### Selected crystals of space group Pm and their calculated density, formation energy, shear modulus and bulk modulus

For 21 crystals of space group Pm, the density, formation energy, shear modulus and bulk modulus given here were obtained from calculations with PET-OMat-S, performed in UPET 0.3.1.

```json
[
  {"crystal": "TaNb3PN3", "density (g/cm³)": 8.96, "formation energy (eV/atom)": -0.9012, "shear modulus (GPa)": 156.5, "bulk modulus (GPa)": 264.40},
  {"crystal": "Zr3Hf3C2N2", "density (g/cm³)": 9.66, "formation energy (eV/atom)": -1.1624, "shear modulus (GPa)": 91.4, "bulk modulus (GPa)": 168.04},
  {"crystal": "HfVW2Si4", "density (g/cm³)": 9.97, "formation energy (eV/atom)": -0.2584, "shear modulus (GPa)": 90.2, "bulk modulus (GPa)": 187.11},
  {"crystal": "ZrHf4Ti2IrSi8", "density (g/cm³)": 8.42, "formation energy (eV/atom)": -0.7148, "shear modulus (GPa)": 75.5, "bulk modulus (GPa)": 150.70},
  {"crystal": "NiPt2RuSi4", "density (g/cm³)": 9.68, "formation energy (eV/atom)": -0.6068, "shear modulus (GPa)": 74.3, "bulk modulus (GPa)": 179.26},
  {"crystal": "V2Pd2Si3Ge", "density (g/cm³)": 6.56, "formation energy (eV/atom)": -0.3423, "shear modulus (GPa)": 68.7, "bulk modulus (GPa)": 141.70},
  {"crystal": "PtIr3Ge4", "density (g/cm³)": 13.61, "formation energy (eV/atom)": -0.3741, "shear modulus (GPa)": 68.6, "bulk modulus (GPa)": 163.69},
  {"crystal": "NiPtIr2Ge4", "density (g/cm³)": 12.30, "formation energy (eV/atom)": -0.3707, "shear modulus (GPa)": 67.4, "bulk modulus (GPa)": 152.68},
  {"crystal": "Ni4Pt4Si5Ge3", "density (g/cm³)": 9.93, "formation energy (eV/atom)": -0.4953, "shear modulus (GPa)": 60.0, "bulk modulus (GPa)": 152.83},
  {"crystal": "Hf2TiNiSi8", "density (g/cm³)": 6.21, "formation energy (eV/atom)": -0.3832, "shear modulus (GPa)": 59.4, "bulk modulus (GPa)": 110.33},
  {"crystal": "Ni2PdPtSiGe3", "density (g/cm³)": 9.31, "formation energy (eV/atom)": -0.3979, "shear modulus (GPa)": 52.9, "bulk modulus (GPa)": 136.28},
  {"crystal": "Ni3PtSiGe3", "density (g/cm³)": 9.05, "formation energy (eV/atom)": -0.3685, "shear modulus (GPa)": 51.4, "bulk modulus (GPa)": 138.87},
  {"crystal": "BeGeAsP", "density (g/cm³)": 4.09, "formation energy (eV/atom)": -0.1666, "shear modulus (GPa)": 49.9, "bulk modulus (GPa)": 71.35},
  {"crystal": "NiPd2PtSiGe3", "density (g/cm³)": 9.46, "formation energy (eV/atom)": -0.4314, "shear modulus (GPa)": 47.1, "bulk modulus (GPa)": 130.78},
  {"crystal": "V3Ga3N8", "density (g/cm³)": 4.36, "formation energy (eV/atom)": -0.4723, "shear modulus (GPa)": 45.1, "bulk modulus (GPa)": 130.03},
  {"crystal": "Co2AuPdGe4", "density (g/cm³)": 9.56, "formation energy (eV/atom)": -0.1440, "shear modulus (GPa)": 42.5, "bulk modulus (GPa)": 126.53},
  {"crystal": "Ti4PdPt3Si8", "density (g/cm³)": 7.27, "formation energy (eV/atom)": -0.5032, "shear modulus (GPa)": 41.7, "bulk modulus (GPa)": 130.17},
  {"crystal": "Al3Ga4InSb6As2", "density (g/cm³)": 4.83, "formation energy (eV/atom)": -0.1770, "shear modulus (GPa)": 28.3, "bulk modulus (GPa)": 47.73},
  {"crystal": "Ga2In2SbAs3", "density (g/cm³)": 5.27, "formation energy (eV/atom)": -0.2199, "shear modulus (GPa)": 27.5, "bulk modulus (GPa)": 48.95},
  {"crystal": "Sc2AlGa4InAs8", "density (g/cm³)": 4.45, "formation energy (eV/atom)": -0.4185, "shear modulus (GPa)": 20.4, "bulk modulus (GPa)": 54.88},
  {"crystal": "CsK3Ag2Bi2", "density (g/cm³)": 4.62, "formation energy (eV/atom)": -0.3213, "shear modulus (GPa)": 5.6, "bulk modulus (GPa)": 13.70}
]
```

Of all the entries, TaNb3PN3 shows the highest shear modulus (156.5 GPa), while CsK3Ag2Bi2 shows the lowest shear modulus (5.6 GPa). The table shows a tendency for the shear modulus to increase along with the bulk modulus, such that crystals with a higher bulk modulus mostly have a higher shear modulus. A counterexample is provided by NiPd2PtSiGe3 and Hf2TiNiSi8. With a bulk modulus of 130.78 GPa, NiPd2PtSiGe3 exceeds the 110.33 GPa of Hf2TiNiSi8 in this respect, yet its shear modulus is lower: 47.1 GPa, as opposed to 59.4 GPa for Hf2TiNiSi8. The 3 crystals that contain nitrogen have a mean shear modulus of 97.7 GPa, while the remaining crystals have a mean of 51.7 GPa.